PBEsol calculations in VASP give the formation energy, density and maximum atomic spin moment of the 10 crystals that contain ruthenium listed here.

```
crystal              formation energy (eV/atom)  density (g/cm³)  max. spin moment of an atom (μB)
LaFe2RuO6 (R3)                            -1.71              6.6                              3.46
CoRu2 (Fmmm)                               0.48             11.2                              1.58
NbRuO4 (I-4m2)                            -1.84              6.1                              0.20
AlRuBi2O6 (C2/m)                          -1.50              9.1                              0.54
Li3PdRu3O8 (R-3m)                         -1.15              6.2                              0.90
FeCoRuSi (F-43m)                          -0.36              8.7                              2.79
BaEuAl6Ru4 (P6/mmm)                       -0.34              6.5                              6.50
LaYRu6Sn4 (P6/mmm)                        -0.13              9.4                              0.22
Co2NiRu (Cmmm)                             0.14             10.3                              1.27
Pd3Ru3Si2Ge (P-6)                         -0.36              9.9                              0.07
```

No clear link between maximum atomic spin moment and formation energy appears in these data. The maximum atomic spin moment ranges from 0.07 μB for Pd3Ru3Si2Ge to 6.50 μB for BaEuAl6Ru4.